## Calculated density, formation energy and mean nearest-neighbour distance for crystals that contain nickel

This table covers 12 crystals that contain nickel. It gives their density, formation energy and mean nearest-neighbour distance, calculated with PW91. The program was VASP.

\begin{tabular}{lrrrr}
\hline
crystal & structure & density (g/cm³) & formation energy (eV/atom) & mean nearest-neighbour distance (Å) \\
\hline
NiCu5Sn6 & R-3 & 7.920 & -0.0705 & 2.59 \\
BeNiCu2 & P4/mmm & 7.566 & -0.0991 & 2.43 \\
Mn6NiIr & P-6m2 & 10.714 & -0.1345 & 2.43 \\
Ni3Sn & Fm-3m & 9.334 & -0.1425 & 2.57 \\
CoNi2Sn6 & I4/mmm & 7.971 & -0.1529 & 2.71 \\
CoNi2Ge6 & I4/mmm & 7.180 & -0.1687 & 2.47 \\
NiAs2 & Pa-3 & 7.080 & -0.2451 & 2.41 \\
NiGe & Pnma & 7.882 & -0.3100 & 2.36 \\
Ni6As2P & P-6 & 8.006 & -0.3136 & 2.30 \\
CoNi2Si6 & Immm & 4.838 & -0.4009 & 2.33 \\
CoNiPtSi6 & Imm2 & 6.263 & -0.4087 & 2.35 \\
Ni2P & P-62m & 7.292 & -0.4866 & 2.26 \\
\hline
\end{tabular}

The highest formation energy belongs to NiCu5Sn6, at -0.0705 eV/atom. The lowest formation energy belongs to Ni2P, at -0.4866 eV/atom. In most cases a larger mean nearest-neighbour distance goes with a higher formation energy. This is a tendency, not a law.

Not every pair fits. For CoNi2Sn6 the mean nearest-neighbour distance is 2.71 Å and the formation energy is -0.1529 eV/atom. For BeNiCu2 they are 2.43 Å and -0.0991 eV/atom. The formation energy of CoNi2Sn6 is lower, although its mean nearest-neighbour distance is larger. Crystals that contain tin: 3 entries, mean formation energy -0.1220 eV/atom. All others: mean formation energy -0.2852 eV/atom.